Table of maximum zone-centre phonon frequency without LO shift, lattice parameter a and minimum optical phonon frequency for crystals of space group Fm-3m that contain fluorine

The maximum zone-centre phonon frequency without LO shift, lattice parameter a and minimum optical phonon frequency shown here for 8 crystals of space group Fm-3m that contain fluorine come from PET-MAD-S 1.6 calculations run in UPET.

<table>
<tr><th>crystal</th><th>max. phonon at Γ, no LO shift (cm⁻¹)</th><th>a (Å)</th><th>min. optical phonon at Γ (cm⁻¹)</th></tr>
<tr><td>Cs2RbYF6</td><td>488</td><td>9.63</td><td>−71.98</td></tr>
<tr><td>Cs2RbBiF6</td><td>447</td><td>9.80</td><td>−79.55</td></tr>
<tr><td>K2PbIF6</td><td>478</td><td>9.93</td><td>−106.77</td></tr>
<tr><td>K2PbBrF6</td><td>487</td><td>9.68</td><td>−108.22</td></tr>
<tr><td>K2PbClF6</td><td>496</td><td>9.47</td><td>−110.14</td></tr>
<tr><td>K2AgWF6</td><td>497</td><td>8.83</td><td>−115.22</td></tr>
<tr><td>Na2ScInF6</td><td>514</td><td>8.97</td><td>−131.94</td></tr>
<tr><td>Na2LiScF6</td><td>579</td><td>7.90</td><td>−132.90</td></tr>
</table>

Where the minimum optical phonon frequency is higher, the maximum zone-centre phonon frequency without LO shift tends to be lower. Cs2RbYF6 and K2PbIF6 go against this tendency. The minimum optical phonon frequency of Cs2RbYF6 is higher (−71.98 cm⁻¹ against −106.77 cm⁻¹), but its maximum zone-centre phonon frequency without LO shift is higher (488 cm⁻¹ against 478 cm⁻¹). The series K2PbClF6 −110.14 cm⁻¹, K2PbBrF6 −108.22 cm⁻¹, K2PbIF6 −106.77 cm⁻¹ changes one element down a group, and each step raises the minimum optical phonon frequency. As is usual for phonon tables, imaginary frequencies appear with a negative sign. A structure with such a frequency is not stable in this form.